The table below lists the formation energy and maximum atomic spin moment of 8 crystals of three elements, all calculated with PBE+U in VASP.

```
crystal	structure	formation energy (eV/atom)	max. spin moment of an atom (μB)
GdMn8Fe4	I4/mmm	0.03	7.0
Mn3Fe2O8	Cmce	-1.78	4.2
Na5V2O6	P-31m	-1.80	1.3
V2As2O7	P2_1/c	-1.90	2.7
Co5HgF12	Cmmm	-2.23	2.8
TiFe2O5	Cmcm	-2.36	4.3
Tl2FeF5	C2/c	-2.40	4.4
MnP2F12	I-42d	-2.93	4.7
```

Sorting by maximum atomic spin moment does not bring the formation energy into any recognisable order here.